We used MACE with MACE-MPA-0 to calculate the mean nearest-neighbour distance and density of 12 crystals of space group P4/mmm. The table shows what came out. The mean atomic mass in the table is not a calculated result, since it follows directly from the formula.

| crystal | mean atomic mass (u) | mean nearest-neighbour distance (Å) | density (g/cm³) |
|---|---|---|---|
| ZnSiBi2 | 127.9 | 3.1407 | 8.741 |
| TiMoN2 | 43.0 | 2.1362 | 7.287 |
| Gd2ScAlO6 | 48.2 | 2.0562 | 6.794 |
| La2MnAlO6 | 45.6 | 2.0746 | 6.489 |
| BaSr2Sn3O9 | 54.2 | 2.2306 | 6.366 |
| KLaRu2O6 | 47.6 | 2.1412 | 6.201 |
| W2SeO9 | 49.2 | 1.9038 | 5.848 |
| ScTiCu2 | 55.0 | 2.7074 | 5.700 |
| LuSc2AlO6 | 38.8 | 2.0291 | 5.303 |
| Zn4As2S | 63.3 | 2.5681 | 5.272 |
| ScAlAs2 | 55.4 | 2.6982 | 4.634 |
| NbBrO2 | 51.2 | 2.1353 | 4.157 |

Most of the time, the crystals whose mean nearest-neighbour distance is larger are also the ones whose mean atomic mass is higher. This does not hold for TiMoN2 and W2SeO9, though: the mean nearest-neighbour distance of TiMoN2 is larger (2.1362 Å compared with 1.9038 Å), yet its mean atomic mass is lower than that of W2SeO9 (43.0 u compared with 49.2 u). Looking at the mean nearest-neighbour distance, the two ends are ZnSiBi2 (3.1407 Å) and W2SeO9 (1.9038 Å). Keep in mind that these calculations cannot show whether every one of these crystals can be made. Some are only known on paper.